# Results for crystals of space group P1: longitudinal speed of sound and transverse speed of sound

Calculations with PET-OMat-S+D3(BJ), performed in UPET, provide the longitudinal speed of sound and transverse speed of sound of the 13 crystals of space group P1 tabulated below.

| crystal | longitudinal speed of sound (km/s) | transverse speed of sound (km/s) |
|---|---|---|
| Te7Se5 | 2.8 | 1.51 |
| Mg2Cd2HgTe2Se3 | 3.4 | 1.55 |
| InCuTeS | 3.9 | 1.88 |
| In2Cu2TeSeS2 | 4.0 | 1.93 |
| MgZn2HgSe2S2 | 4.1 | 2.00 |
| Al5Ga3Sb7As | 4.5 | 2.52 |
| AlGaInAs3 | 4.7 | 2.58 |
| Ga5Sb2AsP2 | 4.8 | 2.76 |
| Ta3VO10 | 5.4 | 3.05 |
| Al12BiSb2As3P6 | 5.8 | 3.16 |
| ScAlGa2In2N6 | 6.7 | 3.60 |
| MgZnIn2Si2N6 | 7.2 | 4.01 |
| ScAl2Ga2N5 | 8.8 | 5.28 |

Sorting the crystals by longitudinal speed of sound gives exactly the same order as sorting them by transverse speed of sound, with no exceptions. The highest transverse speed of sound in the table belongs to ScAl2Ga2N5 (5.28 km/s), whereas the lowest transverse speed of sound is found for Te7Se5 (1.51 km/s). The 3 crystals that contain nitrogen have a mean transverse speed of sound of 4.30 km/s, compared with 2.29 km/s for the remaining ones.